The table lists the lattice parameter a, shear modulus and transverse speed of sound of 12 crystals of space group P31m that contain sulfur, calculated with Stillinger-Weber in LAMMPS.

```
crystal,a (Å),shear modulus (GPa),transverse speed of sound (km/s)
Cd6SeS5,7.1901,39.73,2.8
Zn6Cd6Te2SeS9,7.0776,36.97,2.7
Cd12TeSe2S9,7.2495,36.90,2.7
Cd6TeS5,7.2763,36.52,2.7
Zn6TeS5,6.7947,28.75,2.6
Zn3Cd3TeSe3S2,7.1794,33.95,2.5
Cd6Te3SeS2,7.5611,25.58,2.1
Zn3Hg3TeSe2S3,7.1543,27.61,2.1
Cd3Hg3TeSe2S3,7.3824,25.74,2.0
CdHg5S6,7.1702,26.72,1.9
Cd3Hg3Te2SeS3,7.4622,22.86,1.8
Hg6TeS5,7.2906,22.07,1.7
```

The transverse speed of sound ranges from 1.7 km/s for Hg6TeS5 to 2.8 km/s for Cd6SeS5. Most crystals with a higher shear modulus also show a higher transverse speed of sound. CdHg5S6 departs from the tendency relative to Cd6Te3SeS2: a higher shear modulus (26.72 GPa against 25.58 GPa) with a lower transverse speed of sound (1.9 km/s against 2.1 km/s).